Calculated values: band gap and effective hole mass of crystals that contain silicon

For 12 crystals that contain silicon, the table gives the band gap and effective hole mass as calculated with PBE in SIESTA. Prior to these calculations, the structures were relaxed with LDA.

| crystal | structure | band gap (eV) | hole mass (mₑ) |
|---|---|---|---|
| La2Si3O9 | P6_3/m | 4.5 | 2.62 |
| LuNbSiGeO8 | I-4m2 | 3.0 | 4.61 |
| Si4SnC5 | R3m | 0.3 | 0.58 |
| ZrHfSiGeO8 | P-1 | 1.5 | 1.71 |
| Y2Si3O9 | P6_3/mcm | 4.9 | 3.44 |
| SiGeSnN4 | P2_1/m | 1.9 | 1.49 |
| HfSiGePbO8 | P-1 | 1.3 | 1.71 |
| LaNbSiGeO8 | I-4m2 | 2.6 | 1.20 |
| ScNbSiGeO8 | I-4m2 | 3.2 | 2.86 |
| YNbSiGeO8 | I-4m2 | 3.0 | 2.72 |
| NbAlSiGeO8 | I-4m2 | 3.4 | 2.25 |
| TiSiC2 | P3m1 | 1.1 | 0.98 |

Where the effective hole mass is larger, the band gap is mostly larger as well. LuNbSiGeO8 runs against this tendency: its effective hole mass is larger than that of La2Si3O9 (4.61 mₑ vs. 2.62 mₑ), but its band gap is smaller (3.0 eV vs. 4.5 eV).